The table below lists the Young's modulus and elastic constant C33 of 17 crystals that contain aluminium, all calculated with r2SCAN in the unnamed code.

\begin{tabular}{lrr}
\hline
crystal & Young's modulus (GPa) & C33 (GPa) \\
\hline
AlGaAg2Se4 (I-4) & 47 & 67.7 \\
ZnAl2Se4 (I-4) & 68 & 70.0 \\
ZnAl2SiAs4 (I-42m) & 116 & 118.2 \\
Al3CuP2S2 (P-4m2) & 112 & 122.8 \\
AlGa2AsP2 (P3m1) & 130 & 173.2 \\
TiAlAg (P3m1) & 118 & 206.3 \\
Ti2Al5Mo (P4/mmm) & 184 & 216.6 \\
Ti2Al5W (P4/mmm) & 191 & 222.3 \\
TiAl2Ag (P-6m2) & 168 & 231.6 \\
ScAlGa2N4 (P-42m) & 212 & 242.1 \\
Al5Co4Pt (P4/mmm) & 303 & 292.4 \\
Al3CuIr (P3m1) & 214 & 329.7 \\
AlCuPt2 (P3m1) & 194 & 341.5 \\
ScAl3O6 (R3) & 323 & 380.8 \\
ScAlN2 (P4/mmm) & 436 & 409.2 \\
Al2InCuO4 (P-6m2) & 239 & 520.2 \\
AlGaBN3 (P3m1) & 235 & 594.6 \\
\hline
\end{tabular}

AlGaBN3 has the highest elastic constant C33 in the table, at 594.6 GPa, and AlGaAg2Se4 the lowest, at 67.7 GPa. Here Young's modulus and elastic constant C33 go hand in hand. Where the Young's modulus is higher, the elastic constant C33 is usually higher too. Not every crystal fits. ScAl3O6 has a Young's modulus of 323 GPa and AlGaBN3 one of 235 GPa, so the Young's modulus of ScAl3O6 is higher. Yet the elastic constant C33 of ScAl3O6 is lower: 380.8 GPa against 594.6 GPa.

One caution applies here. Whether every one of these crystals can be made is not something such calculations reveal, and some are known only on paper.